Substitution energy and maximum gap near the Fermi level of zinc-doped crystals

The substitution energy and maximum gap near the Fermi level shown below were computed for 11 zinc-doped crystals using PBE in VASP 6.6.1.

| crystal | crystal structure | defect | substitution energy (eV) | max. gap near the Fermi level (eV) |
|---|---|---|---|---|
| GaAlSb2 | P-4m2 | Zn-doped, cell of 32 atoms | 0.4 | 0.33 |
| CuAg3Cl4 | P-43m | Zn-doped, cell of 32 atoms | -0.2 | 0.35 |
| Al2In5AsP6 | Imm2 | Zn-doped, cell of 28 atoms | 1.3 | 0.72 |
| Sb2Te2S | – | Zn-doped, sheet, cell of 30 atoms | 0.3 | 0.94 |
| AlIn3O6 | R3 | Zn-doped, cell of 40 atoms | 5.7 | 1.34 |
| Al3GaInN5 | R3m | Zn-doped, cell of 40 atoms | 0.2 | 1.46 |
| Al2AsP | P-4m2 | Zn-doped, cell of 32 atoms | 1.4 | 1.47 |
| Al2GaInN4 | I-4 | Zn-doped, cell of 32 atoms | 4.3 | 1.60 |
| CdSiO3 | R32 | Zn-doped, cell of 40 atoms | -1.2 | 1.66 |
| HfAl2CdO6 | P-3m1 | Zn-doped, cell of 40 atoms | -0.4 | 1.80 |
| Li2Al3AgO6 | C2/m | Zn-doped, cell of 36 atoms | 4.9 | 2.32 |

- The maximum gap near the Fermi level does not follow the substitution energy in any recognizable way across these crystals.
- The maximum gap near the Fermi level ranges from 0.33 eV for Zn-doped GaAlSb2 to 2.32 eV for Zn-doped Li2Al3AgO6.
- The 4 crystals that contain oxygen have a mean maximum gap near the Fermi level of 1.78 eV, compared with 0.98 eV for the rest.